# The density, volume per atom and basal-plane thermal expansion coefficient at 300 K of crystals of the CdI2 type

The 7 crystals of the CdI2 type in the table below were calculated with PET-OMAD-S in UPET 0.3.1, and for each we give the density, volume per atom and basal-plane thermal expansion coefficient at 300 K.

```
crystal	density (g/cm³)	volume per atom (Å³)	basal-plane thermal expansion coefficient at 300 K (×10⁻⁶/K)
CaGe2	4.566	22.5	17.3
SrGe2	5.226	24.7	39.6
V2C	5.970	10.6	6.4
IrRu2	16.067	13.6	6.9
Ta2C	15.233	13.6	5.7
Ag2F	9.063	14.3	26.8
BaSi2	4.358	24.6	11.2
```

- Crystals with a larger basal-plane thermal expansion coefficient at 300 K mostly show a larger volume per atom too, although not every pair need follow this.
- The trend does not hold for Ag2F and BaSi2. Although the basal-plane thermal expansion coefficient at 300 K of Ag2F is larger (26.8 ×10⁻⁶/K versus 11.2 ×10⁻⁶/K), its volume per atom (14.3 Å³) is smaller than that of BaSi2 (24.6 Å³).
- At the top end of the basal-plane thermal expansion coefficient at 300 K values sits SrGe2 with 39.6 ×10⁻⁶/K. At the bottom end is Ta2C with 5.7 ×10⁻⁶/K.